**Calculated degree of spin polarisation near the Fermi level, volume per atom, density of states near the Fermi level and net spin moment per atom for crystals of space group Cmcm**

The table below covers 7 crystals of space group Cmcm and gives the degree of spin polarisation near the Fermi level, volume per atom, density of states near the Fermi level and net spin moment per atom of each. PBEsol calculations in VASP supply every value.

```
crystal  degree of spin polarisation (%)  volume per atom (Å³)  DOS within 0.2 eV of the Fermi level (states/eV per atom)  net moment per atom (μB)
CaRhO3                              34.0                  11.0                                                      0.470                     0.191
CePt                                46.6                  22.4                                                      3.065                     0.192
BaMoO3                              12.6                  13.7                                                      0.383                     0.254
Fe3GeN                              49.3                  10.2                                                      0.830                     0.754
NdAl2Ni                             71.7                  18.2                                                      2.164                     0.911
Co                                  60.1                  10.9                                                      1.095                     1.597
GdPd                                11.8                  22.1                                                      0.761                     3.592
```

The density of states near the Fermi level ranges from 0.383 states/eV per atom for BaMoO3 to 3.065 states/eV per atom for CePt. The data show a tendency for the density of states near the Fermi level to follow the degree of spin polarisation near the Fermi level, so crystals with a higher degree of spin polarisation near the Fermi level mostly show a higher density of states near the Fermi level. The tendency does not hold for Co and CePt. Although Co has a higher degree of spin polarisation near the Fermi level (60.1 %, against 46.6 % for CePt), its density of states near the Fermi level of 1.095 states/eV per atom is lower than the 3.065 states/eV per atom of CePt.